The data cover 12 crystals of space group P4/nmm that contain selenium. For each one the table gives the volume per atom, band gap, density and lattice parameter c. We calculated them with PBE, using VASP.

```
crystal   volume per atom (Å³)  band gap (eV)  density (g/cm³)   c (Å)
Ta2Se                   20.312          0.000            12.01  10.605
CuBiSeO                 17.790          0.276             8.58   9.098
SnPbSe2                 28.963          0.000             6.94  12.329
GdSeS                   21.954          0.000             6.76   8.223
LaCuSeO                 18.374          1.520             6.72   8.854
SrAgSeF                 20.711          1.043             5.88   9.368
ZrSiSe                  18.834          0.000             5.83   8.667
SrAgHSe                 20.203          1.148             5.66   9.096
SrAgSeBr                26.728          0.724             5.50   9.384
SrAgSeCl                24.870          1.084             5.17   9.590
CsNaSe                  34.693          2.030             3.75   8.228
RbKSeBr6                34.739          1.714             3.63  10.751
```

Crystals with a higher density mostly have a smaller band gap. There are exceptions. One exception is LaCuSeO. It has a higher density than SrAgSeBr (6.72 g/cm³ against 5.50 g/cm³), but its band gap is larger (1.520 eV against 0.724 eV).